Computed effective hole mass and band gap of crystals of space group P-4m2

TASK calculations in GPAW 26.7.0 gave the effective hole mass and band gap listed here for 6 crystals of space group P-4m2. These calculations used structures relaxed previously with r2SCAN.

```json
[
  {"crystal": "Be4Te3Se", "hole mass (mₑ)": 0.32, "band gap (eV)": 3.065},
  {"crystal": "Al2GaInSb4", "hole mass (mₑ)": 0.17, "band gap (eV)": 1.212},
  {"crystal": "GaBAs2", "hole mass (mₑ)": 0.17, "band gap (eV)": 1.149},
  {"crystal": "GaBSb2", "hole mass (mₑ)": 0.10, "band gap (eV)": 0.349},
  {"crystal": "GaBN2", "hole mass (mₑ)": 0.49, "band gap (eV)": 4.192},
  {"crystal": "ScInN2", "hole mass (mₑ)": 1.20, "band gap (eV)": 2.159}
]
```

Where the band gap was larger, the effective hole mass was mostly larger too. The comparison of Be4Te3Se with ScInN2 ran the other way. With 3.065 eV against 2.159 eV, Be4Te3Se had the larger band gap, yet its effective hole mass of 0.32 mₑ was smaller than the 1.20 mₑ of ScInN2. In band gap, the table spanned 0.349 eV (GaBSb2) to 4.192 eV (GaBN2).